For 6 crystals of space group R3m that contain antimony, the formation energy, mean nearest-neighbour distance and density were calculated with PBE in GPAW and are given in the table.

```
crystal    formation energy (eV/atom)  mean nearest-neighbour distance (Å)  density (g/cm³)
Y2Pt2BiSb                       -1.13                                 2.86            10.04
NaSbTeSe                        -0.55                                 2.99             4.99
HgSiSb2                          0.22                                 2.67             6.10
GaBSb2                           0.28                                 2.40             5.64
AlBSb2                           0.30                                 2.40             4.86
InBSb2                           0.42                                 2.45             5.78
```

Crystals with a larger mean nearest-neighbour distance tend to have a lower formation energy. This does not hold for InBSb2 and GaBSb2. The mean nearest-neighbour distance of InBSb2 is larger, 2.45 Å against 2.40 Å, while its formation energy is higher, 0.42 eV/atom against 0.28 eV/atom. Among the crystals listed, the formation energy is highest for InBSb2 at 0.42 eV/atom and lowest for Y2Pt2BiSb at -1.13 eV/atom.